**Calculated outward shift of the neighbours and maximum shift of a host atom of point defects in crystals that contain selenium**

Calculations with PET-OMat-S in UPET provided the outward shift of the neighbours and maximum shift of a host atom for the 8 point defects in crystals that contain selenium in the following table.

```
crystal,crystal structure,defect,mean outward shift of neighbours (Å),max. shift of a host atom (Å)
Zn4TeSe2S,I-42m,"Se-on-S antisite, cell of 32 atoms",0.09,0.089
ZrHf2Se3S3,–,"S-on-Se antisite (next to 1 Hf and 2 Zr), sheet, cell of 27 atoms",-0.02,0.031
BiSbTe2Se,–,"Sb vacancy, sheet, cell of 19 atoms",0.23,0.847
ZnCdTeSe,Cm,"Zn vacancy, +2.25% biaxial strain in the (11-20) plane, cell of 31 atoms",-0.09,0.131
Zn3Cd3Se2S4,P3m1,"Se vacancy (next to 1 Cd and 3 Zn), cell of 35 atoms",-0.08,0.818
BiSb3Te4Se2,–,"Se vacancy (next to 1 Bi and 5 Sb), sheet, cell of 19 atoms",-0.14,0.397
MgGeSeS,R3m,"Se vacancy, cell of 27 atoms",-0.10,0.473
Zr2SeC,R-3m,"Se-on-C antisite, cell of 28 atoms",0.26,0.272
```

The maximum shift of a host atom ranges from 0.031 Å for the S-on-Se antisite in ZrHf2Se3S3 to 0.847 Å for the Sb vacancy in BiSbTe2Se. Between maximum shift of a host atom and outward shift of the neighbours, the table shows no evident trend.